# Point defects in crystals that contain tellurium: defect formation energy and gap between filled and empty levels

The table below lists the defect formation energy and gap between filled and empty levels of 10 point defects in crystals that contain tellurium, as calculated with PBEsol in VASP.

```
crystal      crystal structure                                                       defect  defect formation energy (eV)  gap between filled and empty levels (eV)
Mg3TeC                   Pm-3m                                 Te vacancy, cell of 39 atoms                         3.069                                      0.00
Cd4TeSeS2                   Pm                          Cd-on-Te antisite, cell of 32 atoms                         2.387                                      0.06
ZnHgTeSe                   R3m                          Hg-on-Se antisite, cell of 28 atoms                         2.304                                      0.00
Pb2TeO5                   C2/c                          Te-on-Pb antisite, cell of 32 atoms                         2.138                                      0.94
HgTe                  wurtzite                                 Te vacancy, cell of 35 atoms                         1.757                                      0.10
In2HgTe4                   I-4                             H interstitial, cell of 36 atoms                         1.260                                      0.00
Bi2Sb2Te5Se                  –  Te vacancy (next to 2 Bi and 1 Sb), sheet, cell of 19 atoms                         1.180                                      0.35
MnZnTe2                  P-4m2                          Mn-on-Zn antisite, cell of 32 atoms                         0.929                                      0.89
TaNbTe8                   P422                          Ta-on-Nb antisite, cell of 40 atoms                         0.397                                      0.00
Cd6TeS5                   P3m1                            Li interstitial, cell of 37 atoms                        -0.295                                      0.00
```

Sorting the crystals by defect formation energy gives no recognizable order in the gap between filled and empty levels.

Here the defects are neutral, and the energies are for atoms exchanged with the pure elements.